Formation energy and volume per atom for a set of crystals of three elements

For this part of the work we calculated the formation energy and volume per atom of 18 crystals of three elements, using PBE+D3(BJ) as implemented in VASP, and the results are collected in the table below. The column for mean atomic mass is derived from the formulas alone and required no calculation.

| crystal | structure | mean atomic mass (u) | formation energy (eV/atom) | volume per atom (Å³) |
|---|---|---|---|---|
| LiHO | R3m | 7.98 | -1.579 | 7.43 |
| Sc2TeSe2 | R3m | 75.09 | -1.503 | 24.66 |
| ScNbS4 | P2/m | 44.35 | -1.378 | 19.81 |
| ZnSnO2 | P2_1/m | 54.02 | -1.240 | 15.05 |
| NbW3S8 | Pmm2 | 75.08 | -0.997 | 17.62 |
| Hf3Te4Se2 | P3m1 | 133.76 | -0.983 | 27.17 |
| HfSn3S8 | P2/m | 65.92 | -0.790 | 22.39 |
| Cd3SeS2 | P-3m1 | 80.05 | -0.572 | 20.87 |
| SiSnS4 | P2/m | 45.84 | -0.561 | 20.18 |
| PtSn2S6 | P-3m1 | 69.43 | -0.498 | 20.83 |
| Sb2Te2O | P4/nmm | 102.94 | -0.388 | 25.70 |
| Bi3Te2Se | P3m1 | 160.19 | -0.234 | 32.03 |
| Fe4Te3Se | Amm2 | 85.64 | -0.104 | 19.68 |
| BiAsTe2 | P3m1 | 134.78 | -0.088 | 29.48 |
| B3SbN4 | Pmm2 | 26.28 | -0.042 | 13.11 |
| ReTeSe | R3m | 130.93 | 0.077 | 21.45 |
| Cu3SbP | Pmm2 | 68.67 | 0.109 | 16.42 |
| In3B5N8 | P3m1 | 31.91 | 0.157 | 11.37 |

There is a general tendency for the mean atomic mass to be higher where the volume per atom is larger, even if not every crystal follows it. The comparison between HfSn3S8 and Fe4Te3Se runs the other way. Although the volume per atom of HfSn3S8 is larger, at 22.39 Å³ against 19.68 Å³, its mean atomic mass is lower, at 65.92 u against 85.64 u.